For 11 crystals of space group Pnma, the mean nearest-neighbour distance and band gap were calculated with r2SCAN+D3(BJ) using GPAW 26.7.0. The results are collected in the following table. Unlike the other columns, the mean atomic mass is derived from the formula alone and was not calculated.

```
crystal  mean nearest-neighbour distance (Å)  band gap (eV)  mean atomic mass (u)
BaCl2                                  3.119          5.519                  69.4
ScHO2                                  1.447          5.255                  19.5
BaI2                                   3.525          3.760                 130.4
SeC                                    1.672          2.608                  45.5
BiSCl                                  2.712          2.139                  92.2
BiSI                                   2.799          2.118                 122.6
SbSI                                   2.684          1.908                  93.6
BiSeI                                  2.891          1.849                 138.3
SbSeI                                  2.789          1.644                 109.2
AsSI                                   2.489          1.550                  78.0
HgO                                    2.052          1.433                 108.3
```

Crystals with a higher mean atomic mass tend to have a larger mean nearest-neighbour distance as well, although the relation is not strict. The tendency does not hold for HgO and BaCl2: with 108.3 u the mean atomic mass of HgO is higher than the 69.4 u of BaCl2, while the mean nearest-neighbour distance of HgO, 2.052 Å, is smaller than that of BaCl2, 3.119 Å. Descending one group of the periodic table gives the series AsSI 2.489 Å, SbSI 2.684 Å, BiSI 2.799 Å. The mean nearest-neighbour distance increases steadily along it. At the two ends of the range in mean nearest-neighbour distance are ScHO2, with 1.447 Å, and BaI2, with 3.525 Å.